Calculations with VASP 6.6.1 at the PBE level furnish the formation energy and density of states near the Fermi level of the 14 crystals that contain silicon collected in the following table.

```
crystal            formation energy (eV/atom)  DOS within 0.2 eV of the Fermi level (states/eV per atom)
TiNbCoSi2 (I-4m2)                       −0.34                                                       0.98
VCr3Si4 (R3)                            −0.33                                                       0.93
Co2SiGe (Pmc2_1)                        −0.34                                                       0.70
Hf2Ti2VSi3 (Pm)                         −0.50                                                       0.68
HfTi2NbSi4 (Pmm2)                       −0.46                                                       0.59
TaNiSi2 (Pmn2_1)                        −0.32                                                       0.54
Ta2SiGe (Immm)                          −0.13                                                       0.47
CoPdSiGe (P2_1)                         −0.28                                                       0.43
HfNi3Si3Ge (Pm)                         −0.41                                                       0.40
TaSi4Ge4C (R3m)                          0.37                                                       0.36
TaSi4C5 (P3m1)                          −0.09                                                       0.27
SrAl2Si2 (P-3m1)                        −0.30                                                       0.13
Si2GeSnC2 (Cm)                           0.33                                                       0.09
Si3Ge5C2 (Cm)                            0.34                                                       0.07
```

Of the crystals in the table, TaSi4Ge4C has the highest formation energy, at 0.37 eV/atom, and Hf2Ti2VSi3 the lowest, at −0.50 eV/atom. A higher formation energy tends to go with a lower density of states near the Fermi level in this table. Compare TiNbCoSi2 with Hf2Ti2VSi3: the formation energy is higher for TiNbCoSi2 (−0.34 eV/atom, against −0.50 eV/atom), whereas the density of states near the Fermi level is higher (0.98 states/eV per atom, against 0.68 states/eV per atom). Another case of this kind concerns VCr3Si4 and HfTi2NbSi4. Although the formation energy of VCr3Si4 is higher (−0.33 eV/atom, as opposed to −0.46 eV/atom for HfTi2NbSi4), its density of states near the Fermi level is higher, namely 0.93 states/eV per atom against 0.59 states/eV per atom. Those crystals that contain carbon, 4 in number, average 0.24 eV/atom in formation energy, whereas the rest average −0.34 eV/atom.